### Crystals that contain magnesium: calculated mean nearest-neighbour distance, band gap and formation energy

In a series of Quantum ESPRESSO calculations with PBE, the mean nearest-neighbour distance, band gap and formation energy were determined for 13 crystals that contain magnesium, and the table summarizes the outcome.

```
crystal,structure,mean nearest-neighbour distance (Å),band gap (eV),formation energy (eV/atom)
SrMgF4,P4/mmm,2.305,5.68,-3.59
Mg2ScTaO6,Pmm2,1.927,2.64,-2.69
MgVO3,cubic perovskite,2.029,0.00,-2.15
MgHfZn3O6,R3m,2.025,1.74,-2.14
MgGeO2,P2_1/m,1.940,2.38,-1.73
BaMgTe2O7,Ama2,2.024,1.82,-1.71
MgCd2MoO6,I4/m,2.017,1.86,-1.67
MgCdSeS,Pmm2,2.535,1.55,-0.98
Mg4HfN4,P-43m,2.120,2.28,-0.75
MgHfB4,Immm,2.027,0.00,-0.51
Mg2NiAu,P4/mmm,2.768,0.00,-0.36
Mg3ZnN,Pm-3m,2.322,0.00,-0.31
Mg2Cd,antifluorite,2.920,0.00,0.03
```

As a rule, though not without exceptions, the crystals with a larger band gap are those with a lower formation energy. One pair that departs from this trend is Mg4HfN4 and MgVO3. Although the band gap of Mg4HfN4 is larger (2.28 eV compared with 0.00 eV), its formation energy of -0.75 eV/atom is higher than the -2.15 eV/atom found for MgVO3.